Table of maximum atomic spin moment, lattice parameter a and degree of spin polarisation near the Fermi level for crystals with the cubic Laves structure that contain iron

Below are 6 crystals with the cubic Laves structure that contain iron with their maximum atomic spin moment, lattice parameter a and degree of spin polarisation near the Fermi level. Each value was calculated in VASP 6.6.1 with PBE.

| crystal | max. spin moment of an atom (μB) | a (Å) | degree of spin polarisation (%) |
|---|---|---|---|
| FeNi2 | 2.95 | 6.5503 | 72.43 |
| Fe2Ni | 2.11 | 6.5504 | 20.99 |
| ScFe2 | 1.70 | 6.9531 | 22.96 |
| HfFe2 | 1.88 | 6.9810 | 1.37 |
| ZrFe2 | 1.87 | 7.0260 | 15.16 |
| LuFe2 | 1.82 | 7.1455 | 8.89 |

LuFe2 has the largest lattice parameter a in the table, 7.1455 Å. FeNi2 has the smallest lattice parameter a, 6.5503 Å. As a rule of thumb, a higher degree of spin polarisation near the Fermi level comes with a smaller lattice parameter a in this table. Some crystals do not follow it. Compare ScFe2 and Fe2Ni. ScFe2 has the higher degree of spin polarisation near the Fermi level, 22.96 % against 20.99 %. But its lattice parameter a is larger, 6.9531 Å against 6.5504 Å.